## Table of formation energy and mean nearest-neighbour distance for crystals of space group R3m that contain carbon

Below are 7 crystals of space group R3m that contain carbon with their formation energy and mean nearest-neighbour distance, each calculated with PBE using VASP.

```
crystal   formation energy (eV/atom)  mean nearest-neighbour distance (Å)
SiGe2C                         0.521                               2.1260
TaNb3CN3                      −0.910                               2.1956
Si2Ge3C3                       0.460                               2.0337
SiC3                           0.415                               1.6489
Ti2V2WC5                      −0.547                               2.1268
Si4SnC5                        0.053                               1.9119
HfTi3P3C                      −0.996                               2.4058
```

SiGe2C has the highest formation energy in the table (0.521 eV/atom), and HfTi3P3C has the lowest (−0.996 eV/atom). Where the mean nearest-neighbour distance is larger, the formation energy is mostly lower.

One exception: SiGe2C has a larger mean nearest-neighbour distance than SiC3 (2.1260 Å against 1.6489 Å), while its formation energy is higher (0.521 eV/atom against 0.415 eV/atom). SiGe2C (2.1260 Å) and Ti2V2WC5 (2.1268 Å) nearly match in mean nearest-neighbour distance. In formation energy they differ clearly, 0.521 eV/atom against −0.547 eV/atom. Averaged over the 4 crystals that contain silicon, the formation energy is 0.362 eV/atom. The remaining crystals average −0.818 eV/atom. These results do not establish that each crystal can be made, and some of them exist only on paper.